The table below lists the band gaps of 8 crystals of space group Cmmm, calculated with PBE+D3 in CP2K. The geometries were taken from an earlier relaxation with PBE. Unlike the other columns, the mean atomic mass is not a result of the calculations but is obtained from the formula of each crystal.

```
crystal,band gap (eV),mean atomic mass (u)
GePbS2O2,0.00,62.7
Sr3PbF8,5.14,51.8
GeSnS2O2,0.00,47.9
K4NaAgCl6,2.74,41.7
Ca3PbF8,5.05,40.0
Mg3PbF8,3.76,36.0
SiGeS2O2,0.00,32.8
CaMg,0.00,32.2
```

A steady rise in band gap is seen when one element is exchanged for the one below it in its group: Mg3PbF8 3.76 eV, Ca3PbF8 5.05 eV, Sr3PbF8 5.14 eV. No consistent tendency in the band gap can be read from the mean atomic mass for this set of crystals. The 3 crystals that contain fluorine have a mean band gap of 4.65 eV, compared with 0.55 eV for the remaining ones. Calculations with PBE+D3 generally underestimate band gaps compared with measurement.